Below are 8 crystals of space group C2, each with its longitudinal speed of sound and Debye temperature as calculated with GFN1-xTB in tblite.

```
crystal       longitudinal speed of sound (km/s)  elastic Debye temperature (K)
Al3Ga4As7                                    4.7                          294.6
AlGa3In6P10                                  5.2                          309.4
ScAlGa2In4N8                                 4.7                          332.7
In2AsP                                       4.1                          213.7
Si5SnC6                                      9.5                          812.9
AlGa3In2P6                                   5.5                          347.6
Al2Ga3InP6                                   5.9                          380.3
In5As2P3                                     4.2                          226.8
```

A higher Debye temperature tends to go with a higher longitudinal speed of sound in this table. The tendency does not hold between ScAlGa2In4N8 and AlGa3In6P10: the Debye temperature is 332.7 K for ScAlGa2In4N8 and 309.4 K for AlGa3In6P10, but the longitudinal speed of sound is 4.7 km/s for ScAlGa2In4N8 and 5.2 km/s for AlGa3In6P10, so ScAlGa2In4N8 has the lower longitudinal speed of sound.